# Point defects in crystals that contain sulfur: calculated density of states near the Fermi level and distance to the site's neighbours

I ran r2SCAN calculations in the unnamed code for 10 point defects in crystals that contain sulfur, and the table below gives the density of states near the Fermi level and distance to the site's neighbours that came out of them.

| crystal | crystal structure | defect | DOS within 0.4 eV of the Fermi level (states/eV per atom) | mean distance to neighbours (Å) |
|---|---|---|---|---|
| Re3MoTe4S4 | R3m | Bi-doped, cell of 48 atoms | 0.28 | 2.78 |
| TaPbS2 | P6_3/mmc | 25% Ga | 0.32 | 2.74 |
| CoS | NiAs type | Bi-doped, cell of 36 atoms | 0.59 | 2.72 |
| ScS | rock salt | Y-doped, cell of 54 atoms | 0.51 | 2.69 |
| ReMoTe2S2 | Imm2 | 6.25% Sb | 0.41 | 2.66 |
| NbS | NiAs type | Sb-doped, cell of 48 atoms | 0.61 | 2.66 |
| Ta3NbS8 | – | As-doped, sheet, cell of 36 atoms | 0.55 | 2.60 |
| Nb3S4 | P6_3/m | Mo-doped, cell of 28 atoms | 0.36 | 2.58 |
| TaWMoS6 | – | P-doped, sheet, cell of 45 atoms | 0.30 | 2.45 |
| Nb4PC2S | P-6m2 | O-doped, +2.4% biaxial strain in the (0001) plane, cell of 32 atoms | 0.41 | 2.43 |

Between the density of states near the Fermi level and the distance to the site's neighbours I can see no clear relation in this table. The 3 crystals that contain molybdenum have a mean density of states near the Fermi level of 0.33 states/eV per atom, while the others average 0.48 states/eV per atom.